The values in the table were not taken from experiment but calculated with PET-MAD-S 1.6 in UPET: they gave the volume per atom and density of 11 crystals that contain tellurium. The mean atomic mass in the table was not a result of the calculations but followed directly from the formula.

| crystal | structure | volume per atom (Å³) | density (g/cm³) | mean atomic mass (u) |
|---|---|---|---|---|
| WTeO6 | P4cc | 13.10 | 6.5 | 51 |
| Mg4Cd5HgTe10 | C222 | 34.59 | 5.1 | 107 |
| CdCu2SnTe4 | Aem2 | 30.45 | 5.9 | 109 |
| NbTe4 | P4/mcc | 30.38 | 6.6 | 121 |
| GeBi2Te4 | I-4m2 | 33.69 | 7.0 | 143 |
| ZnCdTeSe | P3m1 | 28.68 | 5.6 | 96 |
| Sn2Sb2Te3S2 | Cm | 31.92 | 5.4 | 103 |
| Sn2TeS3 | Imm2 | 26.18 | 4.9 | 77 |
| Sc5ZrVTe2 | Amm2 | 22.51 | 5.1 | 69 |
| Pd2TeSeS2 | Pc | 23.04 | 5.8 | 81 |
| Pb2TeSe | C2/m | 32.32 | 8.0 | 155 |

The largest volume per atom in the table belonged to Mg4Cd5HgTe10, at 34.59 Å³, while WTeO6 had the smallest volume per atom, at 13.10 Å³. The table showed a tendency for the volume per atom to be larger in crystals whose mean atomic mass was higher. Comparing NbTe4 with Mg4Cd5HgTe10 gave a counterexample. The mean atomic mass of NbTe4, 121 u, was higher than that of Mg4Cd5HgTe10, 107 u, whereas its volume per atom, 30.38 Å³, was smaller than the 34.59 Å³ found for Mg4Cd5HgTe10.